Debye temperature and mean nearest-neighbour distance computed for crystals with the rock-salt structure

Here are 8 crystals with the rock-salt structure. For each I give the Debye temperature and mean nearest-neighbour distance as I calculated them at the PET-OMAD-S level with UPET 0.3.1.

<table>
<tr><th>crystal</th><th>elastic Debye temperature (K)</th><th>mean nearest-neighbour distance (Å)</th></tr>
<tr><td>SrTe</td><td>203</td><td>3.3037</td></tr>
<tr><td>YSb</td><td>261</td><td>3.0574</td></tr>
<tr><td>CaSe</td><td>323</td><td>2.9339</td></tr>
<tr><td>ZnSe</td><td>300</td><td>2.6356</td></tr>
<tr><td>CdO</td><td>347</td><td>2.3488</td></tr>
<tr><td>SiC</td><td>1349</td><td>2.0184</td></tr>
<tr><td>ZrC</td><td>648</td><td>2.3342</td></tr>
<tr><td>AgBr</td><td>139</td><td>2.8380</td></tr>
</table>

Of all the crystals here, SiC has the highest Debye temperature, 1349 K, and AgBr the lowest Debye temperature, 139 K. There is a loose tendency for crystals with a larger mean nearest-neighbour distance to have a lower Debye temperature. I'd point out YSb and AgBr as a counterexample. YSb has a mean nearest-neighbour distance of 3.0574 Å and AgBr one of 2.8380 Å, while their Debye temperatures are 261 K and 139 K, so the Debye temperature of YSb is higher.